# Table of minimum direct gaps for crystals that contain hafnium

I ran RPBE calculations in SIESTA 5.4.2 for 10 crystals that contain hafnium. The table gives their minimum direct gaps. The structures were not relaxed with the method used here. That step was done with PBEsol. Unlike the other columns, the mean atomic mass is fixed by the formula.

```
crystal	structure	minimum direct gap (eV)	mean atomic mass (u)
HfSnPb2O6	Pmm2	2.836	81
HfTiPb2O6	I4mm	2.656	74
HfTiCd2O6	R3	2.659	55
Sr2HfSnO6	Fm-3m	4.172	57
SrHfO3	P6_3/mmc	3.795	63
Zr3HfO8	Pm-3m	3.433	48
Sr2ZrHfO6	P4/mmm	3.792	54
BaHfS3	P4mm	1.031	82
HfSi3O8	P3	5.569	33
HfSiO4	I4_1/amd	5.793	45
```

Mean atomic mass and minimum direct gap mostly move in opposite directions. Where the mean atomic mass is higher, the minimum direct gap is usually smaller. Sr2HfSnO6 and Zr3HfO8 go against this. Sr2HfSnO6 has the higher mean atomic mass, 57 u against 48 u. Yet its minimum direct gap is larger, 4.172 eV against 3.433 eV. SrHfO3 and HfTiCd2O6 also go against the tendency. With 63 u against 55 u, SrHfO3 has the higher mean atomic mass. Its minimum direct gap of 3.795 eV is still larger than the 2.659 eV of HfTiCd2O6. HfSiO4 has the largest minimum direct gap in the table, at 5.793 eV. BaHfS3 has the smallest, at 1.031 eV.